The table below lists the density of states near the Fermi level and work function of 11 films with (100) faces, all calculated with HISS in the unnamed code. All calculations start from structures relaxed earlier with r2SCAN.

```
crystal        crystal structure    film  DOS within 0.2 eV of the Fermi level (states/eV per atom)  work function (eV)
V8N(100)                P4_2/mnm  17.2 Å                                                       0.65                4.81
Ta8Pd(100)                I4/mmm   9.6 Å                                                       0.62                3.73
Nb5W2(100)                I4/mmm   4.8 Å                                                       0.59                3.56
Zr2TaGe2(100)             P4/mbm  10.4 Å                                                       0.53                3.80
TiMo8(100)                I4/mmm   9.4 Å                                                       0.49                4.03
CaNiGe(100)               P4/nmm   8.3 Å                                                       0.45                3.31
Al3Ru4Mo(100)             I4/mmm   6.4 Å                                                       0.40                4.80
Hf2Si(100)                I4/mcm  13.0 Å                                                       0.39                2.72
LaTiO3(100)                 Pnma  11.2 Å                                                       0.31                3.01
TaMoO4(100)                 Cmmm  10.4 Å                                                       0.27                4.34
ScPd7As2(100)             I4/mmm   6.0 Å                                                       0.25                4.40
```

With 4.81 eV, V8N(100) shows the largest work function of the set, whereas Hf2Si(100), at 2.72 eV, shows the smallest work function. Within this set, the work function and the density of states near the Fermi level do not follow each other in any clear way. For V8N(100), the work function is 4.81 eV and the density of states near the Fermi level is 0.65 states/eV per atom. For Al3Ru4Mo(100), the work function is nearly the same at 4.80 eV, while the density of states near the Fermi level is clearly different at 0.40 states/eV per atom. The 3 crystals that contain molybdenum have a mean work function of 4.39 eV, the others one of 3.67 eV.